For 16 crystals with the zinc-blende structure, the volume per atom, elastic constant C11 and elastic constant C12 were calculated with PBE, using VASP 6.6.1. The results are collected in the table that follows.

| crystal | volume per atom (Å³) | C11 (GPa) | C12 (GPa) |
|---|---|---|---|
| HfC | 16.01 | 174 | 152 |
| SnC | 16.46 | 196 | 85 |
| ZrC | 16.50 | 175 | 132 |
| BeSe | 17.39 | 127 | 49 |
| AlP | 20.86 | 126 | 61 |
| PtGe | 22.29 | 101 | 100 |
| MgS | 23.05 | 70 | 49 |
| ZnSe | 23.63 | 79 | 45 |
| TaGe | 25.17 | 99 | 85 |
| HgS | 27.03 | 61 | 45 |
| SiSn | 28.11 | 92 | 37 |
| HgSe | 30.81 | 52 | 38 |
| MgTe | 34.45 | 44 | 29 |
| AgI | 36.34 | 31 | 24 |
| InBi | 40.26 | 42 | 25 |
| NaI | 45.83 | 12 | 10 |

Broadly speaking, volume per atom and elastic constant C11 move in opposite directions in this table. The trend fails for TaGe against MgS: TaGe leads in volume per atom (25.17 Å³ against 23.05 Å³), but its elastic constant C11 is higher (99 GPa against 70 GPa). PBE usually gives volumes slightly larger than those measured, and therefore densities that are slightly too low.